The table gives effective hole mass and effective electron mass of 9 crystals of three elements. These are calculated values, obtained with LDA in VASP. Geometry relaxation was done with a different method, PBEsol, before these calculations. Unlike the other columns, mean atomic mass is not a calculated value. It is set by the formula.

```
crystal,structure,mean atomic mass (u),hole mass (mₑ),electron mass (mₑ)
Ta2ZnO6,P4_2/mnm,58.1,1.86,0.896
Cu4SO,P-43m,50.4,0.35,0.176
TiSiC2,P3m1,25.0,1.24,0.450
Ca3PN,Pm-3m,33.0,0.22,0.261
Cs4ZnCl6,Im-3m,73.6,2.48,0.479
ScTaO4,Pnc2,48.3,2.44,1.335
Ga2HgSe2,C2/m,99.6,0.22,0.108
ScBN2,P-4m2,20.9,1.29,0.661
ScInN2,P3m1,46.9,0.41,0.532
```

Sorting by effective electron mass roughly sorts by effective hole mass too. A larger effective electron mass mostly means a larger effective hole mass. Ta2ZnO6 and Cs4ZnCl6 go against this. Ta2ZnO6 has the larger effective electron mass (0.896 mₑ against 0.479 mₑ), yet its effective hole mass is smaller: 1.86 mₑ against 2.48 mₑ. Mean effective hole mass: 0.64 mₑ for the 3 crystals that contain nitrogen, 1.43 mₑ for the rest.